**Computed gap between filled and empty levels and defect formation energy for point defects in crystals that contain oxygen**

For 13 point defects in crystals that contain oxygen, the gap between filled and empty levels and defect formation energy were calculated with PW91 using SIESTA 5.4.2. The results are tabulated below.

```
crystal    crystal structure                                               defect  gap between filled and empty levels (eV)  defect formation energy (eV)
Mg2ZnCdO4               P3m1                  Mg-on-Cd antisite, cell of 32 atoms                                      1.34                          −3.4
SnO2                P4_2/mnm                    Li interstitial, cell of 25 atoms                                      0.00                          −1.8
WMoO6                   P4mm                   W-on-Mo antisite, cell of 32 atoms                                      0.14                          −1.0
TiO2                P4_2/mnm                     O interstitial, cell of 25 atoms                                      2.05                           1.9
KNa2AuO2                Pnnm                          K vacancy, cell of 23 atoms                                      0.00                           2.8
LiPbIO                  C2/m                          I vacancy, cell of 23 atoms                                      0.00                           3.3
HfSnO4                  Cmmm  O vacancy (next to 1 Hf and 2 Sn), cell of 23 atoms                                      0.77                           3.9
MgZn5O6                 P3m1            O vacancy (site 2 of 6), cell of 35 atoms                                      1.36                           4.1
CaMgZnO3                P3m1  O vacancy (next to 3 Mg and 1 Zn), cell of 23 atoms                                      1.29                           5.4
MgZnO2                  R-3m                         Zn vacancy, cell of 27 atoms                                      0.00                           5.5
MgCO3                   R-3c                         Mg vacancy, cell of 39 atoms                                      0.00                           9.2
SrMoO4                I4_1/a                         Sr vacancy, cell of 23 atoms                                      0.00                          11.2
ZrHfO4                 P-4m2                         Hf vacancy, cell of 23 atoms                                      0.20                          16.1
```

Sorting by the defect formation energy did not bring the gap between filled and empty levels into any clear order here. The defects were neutral, and their energies refer to atoms exchanged with the pure elements.